# Calculated shear modulus, effective electron mass and minimum direct gap of crystals that contain oxygen

I calculated the shear modulus, effective electron mass and minimum direct gap of 16 crystals that contain oxygen with PBE, running VASP, and set out the values in the table below.

| crystal | structure | shear modulus (GPa) | electron mass (mₑ) | minimum direct gap (eV) |
|---|---|---|---|---|
| MgZnCd2O4 | P3m1 | 28.17 | 0.11 | 0.4 |
| ZnPdO2 | Pmna | 34.21 | 0.51 | 1.2 |
| NaCuO | P4/mmm | 33.96 | 0.54 | 1.4 |
| InCu2BiO4 | P2/m | 27.68 | 0.57 | 1.7 |
| ScZnInO4 | R3m | 51.84 | 0.26 | 1.7 |
| Al2CuAgO4 | P-6m2 | 67.40 | 0.65 | 1.8 |
| SiGe2SnO8 | P2 | 111.34 | 0.23 | 1.8 |
| CaNbAsO6 | P312 | 47.58 | 0.65 | 2.5 |
| Li2PbO2 | C2/c | 11.11 | 0.61 | 2.5 |
| MgZnSiSnO6 | R3 | 60.75 | 0.29 | 2.7 |
| HfSiGe2O8 | P2 | 85.36 | 0.38 | 2.8 |
| LaTaGe2O8 | I-4m2 | 62.78 | 0.41 | 3.0 |
| HfO2 | fluorite | 113.03 | 0.85 | 3.8 |
| CsAsH2O4 | P2_1 | 7.24 | 0.57 | 3.9 |
| Li4H3IO3 | P2_1/m | 8.39 | 0.49 | 4.4 |
| Mg3N2O8 | P2_1/c | 41.98 | 0.51 | 5.1 |

I have looked for a pattern linking effective electron mass and shear modulus in these data and found none that is clear. The shear modulus ranges from 7.24 GPa for CsAsH2O4 to 113.03 GPa for HfO2. The mean shear modulus is 86.49 GPa for the 3 crystals that contain germanium and 41.03 GPa for all the others.